## Substitution energy and distance to the site's neighbours of point defects in crystals that contain carbon

The table below lists substitution energy and distance to the site's neighbours for 10 point defects in crystals that contain carbon, calculated with PBE in the unnamed code.

| crystal | crystal structure | defect | substitution energy (eV) | mean distance to neighbours (Å) |
|---|---|---|---|---|
| SiC | P6_3mc | Sb-doped, cell of 32 atoms | 4.836 | 2.076 |
| SiGe2Sn3C6 | Cm | Ga-doped, cell of 36 atoms | 0.551 | 2.109 |
| Ti3Al2W3C4 | P-3m1 | Ta-doped, cell of 48 atoms | 0.927 | 2.130 |
| Ti6TaVC4 | Cm | Hf-doped, cell of 24 atoms | 0.218 | 2.235 |
| ZrHfAl4C5 | R3m | Hg-doped, cell of 33 atoms | 5.314 | 2.268 |
| TiTa2NbC4 | R3m | Zr-doped, cell of 32 atoms | 0.179 | 2.273 |
| ZrHfC2 | R-3m | Mo-doped, +1% biaxial strain in the (0001) plane, cell of 32 atoms | 2.008 | 2.284 |
| Zr3CN | R3c | O-doped, cell of 30 atoms | −3.836 | 2.325 |
| TaNbC2 | P-6m2 | Pb-doped, cell of 36 atoms | 6.303 | 2.361 |
| TiTaAlC | P-3m1 | Ga-doped, cell of 32 atoms | −0.064 | 2.974 |

The distance to the site's neighbours is largest for Ga-doped TiTaAlC, with 2.974 Å, and smallest for Sb-doped SiC, with 2.076 Å. In this table I see no clear relation between distance to the site's neighbours and substitution energy. The 4 crystals that contain tantalum have a mean distance to the site's neighbours of 2.461 Å, the others one of 2.199 Å. The defect energies are for neutral defects, with atoms exchanged with the pure elements.